The table below lists the mean nearest-neighbour distance, density and lattice parameter c of 7 crystals of space group R-3c, all calculated with TPSS in VASP 6.6.1.

```
crystal	mean nearest-neighbour distance (Å)	density (g/cm³)	c (Å)
SrHfO3	2.1748	7.6	14.14
SrSnO3	2.1660	6.2	14.00
SrNbO3	2.1628	5.7	13.98
SrZrO3	2.1895	5.3	14.23
SrTiO3	2.1059	5.0	13.59
CaNbO3	2.1040	4.8	13.64
MgCO3	1.4602	3.0	15.06
```

The density spans a range from 3.0 g/cm³ for MgCO3 up to 7.6 g/cm³ for SrHfO3. A higher density mostly goes together with a larger mean nearest-neighbour distance in this table, although some crystals depart from this.

Compare SrSnO3 with SrZrO3. The density is 6.2 g/cm³ for SrSnO3 and 5.3 g/cm³ for SrZrO3, so that of SrSnO3 is higher. Even so, the mean nearest-neighbour distance of SrSnO3, 2.1660 Å, is smaller than that of SrZrO3, 2.1895 Å. Along the series SrTiO3 5.0 g/cm³, SrZrO3 5.3 g/cm³, SrHfO3 7.6 g/cm³, in which a single element moves down its group, the density goes up with every step.